## Calculated values of net spin moment per atom and work function for films with (001) faces

This brief records the net spin moment per atom and work function calculated for 7 films with (001) faces. All values came from LDA calculations run in Quantum ESPRESSO. Before these calculations, the structures were relaxed with PBEsol.

| crystal | crystal structure | film | net moment per atom (μB) | work function (eV) |
|---|---|---|---|---|
| Ir2Ru3O10(001) | – | 8 Å, Ir at the surface | 0.00 | 5.2 |
| FeB(001) | Cmcm | 8.9 Å | 0.63 | 5.4 |
| SrCaCuO4(001) | – | 12 Å, Ca at the surface | 0.00 | 4.8 |
| NbCrC2(001) | – | 9 Å, Cr at the surface | 0.36 | 5.0 |
| Sr2VO4(001) | – | 13 Å, Sr at the surface | 0.11 | 2.1 |
| MnSi(001) | P2_13 | 8.9 Å | 0.70 | 4.6 |
| SrVPbO4(001) | – | 13 Å, Pb at the surface | 0.11 | 3.1 |

The mean net spin moment per atom was 0.06 μB for the 4 crystals that contain oxygen and 0.56 μB for all other entries. Sorting by the work function did not bring the net spin moment per atom into any clear order here.